## Worked example: electron affinity and band gap of films with (11-20) faces that contain oxygen

In this exercise we look at 10 films with (11-20) faces that contain oxygen. For each one, the electron affinity and band gap were calculated with PBE, using SIESTA 5.4.2. Keep in mind that the geometries come from an earlier relaxation with PBEsol.

```
crystal           crystal structure    film  electron affinity (eV)  band gap (eV)
LiNbO3(11-20)                   R3c   5.1 Å                    2.67            3.5
MgScGaO4(11-20)                 R3m   6.6 Å                    2.36            3.3
La3YO6(11-20)                  P3m1   3.8 Å                    0.71            3.2
HfZnO3(11-20)                   R3c  10.6 Å                    3.40            3.1
NaNbO3(11-20)                   R3c   8.2 Å                    3.80            2.7
AlGaO3(11-20)                   R-3   9.8 Å                    4.68            2.3
MgAlInO4(11-20)                 R3m   6.6 Å                    3.82            1.9
AlInO3(11-20)                   R3c   5.2 Å                    4.71            1.7
YZnPO(11-20)                   R-3m   7.7 Å                    2.48            1.5
Li2NbBiO6(11-20)                R-3   7.8 Å                    5.89            1.0
```

Comparing the columns, crystals with a larger band gap mostly have a smaller electron affinity. A departure from this is found for NaNbO3(11-20) and YZnPO(11-20). Although the band gap of NaNbO3(11-20) is larger (2.7 eV versus 1.5 eV), its electron affinity is larger (3.80 eV versus 2.48 eV). The same kind of exception turns up again for LiNbO3(11-20) and La3YO6(11-20). Here LiNbO3(11-20) has the larger band gap, 3.5 eV against 3.2 eV for La3YO6(11-20), yet its electron affinity of 2.67 eV is larger than the 0.71 eV found for La3YO6(11-20). Splitting the table helps here. The 3 crystals that contain aluminium average 4.40 eV in electron affinity, while the rest average 3.04 eV.